Calculated volume per atom and density of crystals of space group P4/mmm

The calculations used LDA as implemented in VASP. They were carried out for 10 crystals of space group P4/mmm. The table gives the resulting volume per atom and density. Unlike the other columns, the mean atomic mass is fixed by the formula.

| crystal | volume per atom (Å³) | density (g/cm³) | mean atomic mass (u) |
|---|---|---|---|
| FeSi2 | 11.97 | 5.18 | 37 |
| LiY | 23.81 | 3.34 | 48 |
| NaLiICl | 23.17 | 3.44 | 48 |
| Ba2YCu3O6 | 13.99 | 6.43 | 54 |
| TiRh | 14.09 | 8.88 | 75 |
| LuBi2ClO4 | 15.55 | 9.24 | 87 |
| CdPbS2 | 22.14 | 7.20 | 96 |
| LiBi | 22.16 | 8.09 | 108 |
| ZnBi | 22.35 | 10.19 | 137 |
| HgPd | 16.63 | 15.33 | 154 |

No clear tendency links the density to the volume per atom here. The density follows from two quantities. These are the mean atomic mass and the volume per atom. The first is divided by the second. A factor of 1.6605 converts u/Å³ to g/cm³. Taken together, the 3 crystals that contain lithium average 23.05 Å³ in volume per atom. The remaining crystals average 16.67 Å³. Sorted by volume per atom, the table starts with FeSi2 at 11.97 Å³. It ends with LiY at 23.81 Å³. The results do not establish that all of these crystals can be made. Several may exist only on paper.